## Calculated maximum shift of a host atom and density of states near the Fermi level of point defects in crystals that contain hafnium

The table lists maximum shift of a host atom and density of states near the Fermi level for 14 point defects in crystals that contain hafnium. All values were obtained from PBEsol calculations in Quantum ESPRESSO 7.5.

\begin{tabular}{lrrrr}
\hline
crystal & crystal structure & defect & max. shift of a host atom (Å) & DOS within 0.4 eV of the Fermi level (states/eV per atom) \\
\hline
HfTiVN3 & P3m1 & Ti vacancy, cell of 23 atoms & 0.18 & 0.39 \\
HfSi & Pnma & O interstitial, cell of 33 atoms & 0.15 & 0.32 \\
HfTiN2 & P4/mmm & Hf vacancy, cell of 31 atoms & 0.11 & 0.37 \\
HfTiCN & R3m & Hf vacancy, cell of 27 atoms & 0.10 & 0.20 \\
Hf2NbN3 & Immm & Nb-on-Hf antisite, cell of 30 atoms & 0.09 & 0.32 \\
HfTaC2 & R-3m & Hf vacancy, cell of 27 atoms & 0.08 & 0.21 \\
Zr2Hf2C3 & R3m & C vacancy (site 2 of 3), cell of 27 atoms & 0.08 & 0.44 \\
ZrHfC2 & Pmmn & C vacancy (next to 2 Hf and 4 Zr), cell of 31 atoms & 0.08 & 0.21 \\
Hf2Cu & I4/mmm & Hf-on-Cu antisite, cell of 27 atoms & 0.08 & 0.80 \\
HfTi2N3 & P-3m1 & N vacancy (next to 3 Hf and 3 Ti), cell of 23 atoms & 0.07 & 0.40 \\
HfAu2 & I4/mmm & Au-on-Hf antisite, cell of 27 atoms & 0.06 & 0.33 \\
HfCu2P2 & P-3m1 & Hf vacancy, cell of 29 atoms & 0.06 & 0.32 \\
HfN & rock salt & Hf vacancy, cell of 31 atoms & 0.05 & 0.28 \\
HfB2 & P6/mmm & Hf vacancy, +1.6\% biaxial strain in the (0001) plane, cell of 23 atoms & 0.02 & 0.16 \\
\hline
\end{tabular}

No clear relation between maximum shift of a host atom and density of states near the Fermi level is apparent in this table. On average, maximum shift of a host atom is 0.12 Å for the 4 crystals that contain titanium and 0.07 Å for the rest.